Calculations with PBEsol in Quantum ESPRESSO were carried out for 8 point defects in crystals that contain iodine, and the resulting change in volume per atom and maximum gap near the Fermi level are tabulated below.

| crystal | crystal structure | defect | change in volume (%) | max. gap near the Fermi level (eV) |
|---|---|---|---|---|
| ZnCdAsI | R3m | Al-doped, cell of 28 atoms | 0.73 | 0.25 |
| K2PtI6 | P4/mnc | Te-doped, cell of 36 atoms | -0.02 | 0.36 |
| CsI3 | Pnma | S-doped, cell of 32 atoms | -0.05 | 1.21 |
| BaI2 | P-62m | 5.56% Te | -0.19 | 1.69 |
| Cu3AgI4 | P-43m | 6.25% Te | -0.46 | 1.01 |
| Cs2ZrI6 | Fm-3m | 25% Ba | -0.84 | 1.86 |
| Cs2Mg2I3Br3 | Pm | 16.7% Te | -1.41 | 2.54 |
| RbIO3 | R3m | 25% Ba | -4.39 | 1.85 |

The change in volume per atom ranges from -4.39 % for RbIO3 with 25% Ba to 0.73 % for Al-doped ZnCdAsI. A tendency can be seen in the table: where the maximum gap near the Fermi level is larger, the change in volume per atom is usually smaller. An exception to this is found in S-doped CsI3 and Cu3AgI4 with 6.25% Te. The maximum gap near the Fermi level of S-doped CsI3 is larger (1.21 eV against 1.01 eV), yet its change in volume per atom is larger, at -0.05 % compared with -0.46 %. If Cs2ZrI6 with 25% Ba is compared with RbIO3 with 25% Ba, the values of maximum gap near the Fermi level, 1.86 eV and 1.85 eV, are seen to be close, while those of change in volume per atom, -0.84 % and -4.39 %, are not.